# Calculated formation energy, mean nearest-neighbour distance and minimum direct gap of crystals that contain titanium

Below are the formation energy, mean nearest-neighbour distance and minimum direct gap of 10 crystals that contain titanium. These were computed, not measured. We used PBEsol as run in VASP.

```
crystal        structure  formation energy (eV/atom)  mean nearest-neighbour distance (Å)  minimum direct gap (eV)
Ba4HfTi2SnO12       Amm2                       -3.07                               2.1342                     2.35
ZrTiN2O               Cm                       -2.10                               2.0314                     1.47
ZrTi2GeO8           Cmm2                       -2.85                               1.9361                     1.58
HfTi2GeO8             P2                       -2.90                               1.9205                     2.81
TiGeO4             P-3m1                       -2.34                               1.7525                     3.09
TiCO4             P6_3mc                       -2.06                               1.4451                     3.54
Ti2SnPb3O9          Cmm2                       -2.11                               2.0304                     2.27
Mg2HfTiO6             R3                       -3.18                               1.9658                     3.83
Zr2HfTiSe8         P-42m                       -1.02                               2.5713                     0.24
ZrTi3O8             P2/m                       -3.20                               1.9693                     2.01
```

The mean nearest-neighbour distance was largest for Zr2HfTiSe8 (2.5713 Å) and smallest for TiCO4 (1.4451 Å). A larger minimum direct gap generally went with a smaller mean nearest-neighbour distance. This was a tendency, not a strict rule. An exception appeared with Ba4HfTi2SnO12. Its minimum direct gap of 2.35 eV exceeded the 1.58 eV of ZrTi2GeO8. Its mean nearest-neighbour distance of 2.1342 Å was nonetheless larger than that of ZrTi2GeO8, which was 1.9361 Å.

The results did not tell us which crystals can be made. Some of them exist only on paper.